# Calculated band gaps of crystals of space group Imm2 that contain oxygen

The following 8 crystals of space group Imm2 that contain oxygen were calculated with RPBE in VASP, and the table gives their band gaps. All calculations used geometries relaxed beforehand with PBEsol. The column of mean atomic mass is included for reference and is determined by composition alone. These calculations do not establish whether all of these crystals can be made. Some exist only on paper.

| crystal | mean atomic mass (u) | band gap (eV) |
|---|---|---|
| NbVO4 | 34.6 | 0.000 |
| ScTa2VO8 | 48.8 | 0.000 |
| SiGeSnPbO8 | 46.2 | 0.593 |
| MgZn2CdGe2O8 | 38.6 | 1.415 |
| TiSiGeSnO8 | 32.9 | 1.936 |
| HfSiGeSnO8 | 43.8 | 2.091 |
| SiGeSnCO8 | 30.0 | 2.224 |
| ZnSiO3 | 28.3 | 2.621 |

The band gap and the mean atomic mass broadly move in opposite directions: a larger band gap usually comes with a lower mean atomic mass. A counterexample is HfSiGeSnO8 against NbVO4: its band gap is larger (2.091 eV against 0.000 eV), but its mean atomic mass of 43.8 u is higher than the 34.6 u of NbVO4. Splitting the table by whether the crystals contain silicon gives mean band gaps of 1.893 eV for those 5 crystals and 0.472 eV for the others.